Table of elastic constant C33 and bulk modulus for crystals that contain phosphorus

For 20 crystals that contain phosphorus I ran PET-OMAD-S calculations in UPET 0.3.1. The table shows the resulting elastic constant C33 and bulk modulus. I didn't compute the mean atomic mass. It is simply worked out from the formula.

| crystal | structure | C33 (GPa) | mean atomic mass (u) | bulk modulus (GPa) |
|---|---|---|---|---|
| K3P | P6_3/mmc | 33.02 | 37.1 | 14 |
| GaPO4 | I-4 | 55.04 | 27.4 | 25 |
| SrP | P-62m | 86.83 | 59.3 | 46 |
| In3SbAsP | P3m1 | 96.10 | 95.4 | 52 |
| In4SbAs2P | I-42m | 72.38 | 95.2 | 54 |
| AlIn2BiP2 | P3m1 | 100.28 | 87.9 | 55 |
| In2SbP | R-3m | 81.66 | 95.6 | 61 |
| Ca4P2O | I4/mmm | 123.57 | 34.0 | 64 |
| Al3In2As2P3 | R3m | 135.10 | 55.3 | 69 |
| Al2GaInP4 | R3m | 148.26 | 45.3 | 76 |
| In5AsP2N2 | I-4m2 | 106.61 | 73.9 | 82 |
| ScAlP2 | R-3m | 170.95 | 33.5 | 104 |
| In6PN5 | P3m1 | 196.56 | 65.8 | 113 |
| TaNbP2 | P-6 | 267.59 | 84.0 | 144 |
| Al3GaPN3 | P3m1 | 295.97 | 28.0 | 147 |
| Al5BPN5 | P3m1 | 360.01 | 20.6 | 179 |
| TaP | I4_1md | 271.62 | 106.0 | 202 |
| Nb6WP5C2 | P3m1 | 446.85 | 65.7 | 210 |
| AlPt5P | P4/mmm | 343.27 | 147.6 | 231 |
| B7PN6 | I-4m2 | 659.53 | 13.6 | 318 |

Crystals with a higher elastic constant C33 mostly have a higher bulk modulus as well, though not in every case. One case that doesn't fit is SrP compared with In4SbAs2P. The elastic constant C33 of SrP is 86.83 GPa and that of In4SbAs2P is 72.38 GPa, but the bulk modulus of SrP (46 GPa) is lower than the 54 GPa of In4SbAs2P.

I also see this with In3SbAsP compared to In2SbP. The elastic constant C33 of In3SbAsP is higher, 96.10 GPa against 81.66 GPa, while its bulk modulus is lower, 52 GPa against 61 GPa. Averaged over the 5 crystals that contain nitrogen, the elastic constant C33 is 323.74 GPa. For the rest it is 162.17 GPa.